Comparison of crystals of space group P3m1 by calculated mean nearest-neighbour distance and effective hole mass

The table reports mean nearest-neighbour distance and effective hole mass for 10 crystals of space group P3m1. These values were not measured but calculated, with LDA in CP2K.

\begin{tabular}{lrr}
\hline
crystal & mean nearest-neighbour distance (Å) & hole mass (mₑ) \\
\hline
SiGe11 & 2.41 & 0.06 \\
ZnCdTe2 & 2.66 & 0.18 \\
In2BN3 & 1.84 & 0.20 \\
MgHgS2 & 2.47 & 0.23 \\
Zn3Cd3SeS5 & 2.36 & 0.31 \\
Al8Te3Se3S2 & 2.48 & 0.32 \\
Al5GaP6 & 2.35 & 0.33 \\
Mg3Cd3Se2S4 & 2.50 & 0.48 \\
Cd4Pb2Se3S3 & 2.59 & 1.05 \\
Sc2BN3 & 1.81 & 2.10 \\
\hline
\end{tabular}

The largest mean nearest-neighbour distance in the table is found for ZnCdTe2 (2.66 Å), and the smallest mean nearest-neighbour distance for Sc2BN3 (1.81 Å). When the crystals are compared by effective hole mass, no consistent pattern in the mean nearest-neighbour distance emerges.